**Calculated values of density of states near the Fermi level and work function for films with (11-20) faces**

This table collects our PBE results for the density of states near the Fermi level and work function of 13 films with (11-20) faces. We run all calculations in GPAW 26.7.0. These calculations start from structures that we relax beforehand with PBEsol.

```
crystal	crystal structure	film	DOS within 0.2 eV of the Fermi level (states/eV per atom)	work function (eV)
Si3C(11-20)	R3m	8.2 Å	0.29	4.655
Ca2N(11-20)	R-3m	8.9 Å	0.33	2.282
AlCu(11-20)	R-3m	9.6 Å	0.38	4.303
TaInS2(11-20)	P-6m2	9.8 Å	0.38	4.088
CoNiSi4(11-20)	R-3m	7.5 Å	0.39	4.960
TaWN2(11-20)	P3m1	9.1 Å	0.42	4.220
AlAuSn2(11-20)	P-3m1	6.8 Å	0.48	4.243
TaNbN2(11-20)	P-6m2	5.9 Å	0.63	3.936
FePd(11-20)	R-3m	5.3 Å	0.81	4.429
TaWC(11-20)	P3m1	4.6 Å	0.82	3.804
Fe2TeSe(11-20)	P-6m2	5.8 Å	0.96	4.280
CoCu(11-20)	WC type	12.3 Å	1.04	4.447
FeCo(11-20)	R-3m	5.0 Å	1.13	3.385
```

Sorting by density of states near the Fermi level leaves the work function without a clear pattern. FeCo(11-20) has the highest density of states near the Fermi level in the table, 1.13 states/eV per atom, and Si3C(11-20) has the lowest density of states near the Fermi level, 0.29 states/eV per atom. The 3 crystals that contain iron have a mean density of states near the Fermi level of 0.97 states/eV per atom, the others one of 0.52 states/eV per atom.